For 11 crystals that contain yttrium, the table reports the band gaps, computed at the LDA level in SIESTA. Structural relaxation was carried out separately, with PBEsol, before the properties were computed. Unlike the other columns, the mean atomic mass is obtained from the formula alone.

```
crystal             band gap (eV)  mean atomic mass (u)
Y2Si2O7 (P2_1/c)             4.92                  31.5
Y2Sc4AlGaN8 (Cmmm)           0.31                  35.4
YAlO3 (R-3c)                 5.04                  32.8
YPt2PbP (P4/nmm)             0.00                 143.4
YCoIr4 (Cmmm)                0.00                 152.8
YIr5 (P6/mmm)                0.00                 175.0
YScO3 (R32)                  4.30                  36.4
Y2InN3 (C2/c)                1.28                  55.8
YAlSe3 (R32)                 1.01                  70.6
YGaPb (P-62m)                0.00                 121.9
YScO3 (C2/m)                 3.75                  36.4
```

A higher mean atomic mass goes, for most of the crystals, with a smaller band gap. Y2InN3 and Y2Sc4AlGaN8 run against the tendency: with a mean atomic mass of 55.8 u against 35.4 u, Y2InN3 has the higher mean atomic mass, whereas its band gap, 1.28 eV against 0.31 eV, is larger.